**Table of formation energy, density and mean nearest-neighbour distance for crystals that contain platinum**

GPAW 26.7.0 was used with PBEsol for all entries. The table holds formation energy, density and mean nearest-neighbour distance. It covers 9 crystals that contain platinum.

```
crystal                  formation energy (eV/atom)  density (g/cm³)  mean nearest-neighbour distance (Å)
La2Al3Ga3Pd2Pt2 (P-3m1)                       -0.87            8.911                                2.698
RbTlPtI6 (F-43m)                              -0.77            6.223                                2.941
Ti3Ga2Pt3B (Amm2)                             -0.60           11.456                                2.433
Ti2NiPtSi4 (Pm)                               -0.53            6.607                                2.451
Al4CoPt (P4/mmm)                              -0.51            6.239                                2.479
Pt6SiGe3 (C2/m)                               -0.51           15.014                                2.549
YPt2Mo (Amm2)                                 -0.45           13.572                                2.763
PdPtGe (I-4m2)                                -0.45           12.707                                2.519
Pt3Rh (Cu3Au type)                             0.00           19.447                                2.749
```

There is a trend here. Where the density is higher, the formation energy is mostly higher as well. Ti3Ga2Pt3B and Al4CoPt break this trend. Ti3Ga2Pt3B has the higher density of the two, 11.456 g/cm³ against 6.239 g/cm³. Yet its formation energy is lower: -0.60 eV/atom against -0.51 eV/atom. Among these crystals, Pt3Rh has the highest formation energy. La2Al3Ga3Pd2Pt2 has the lowest one.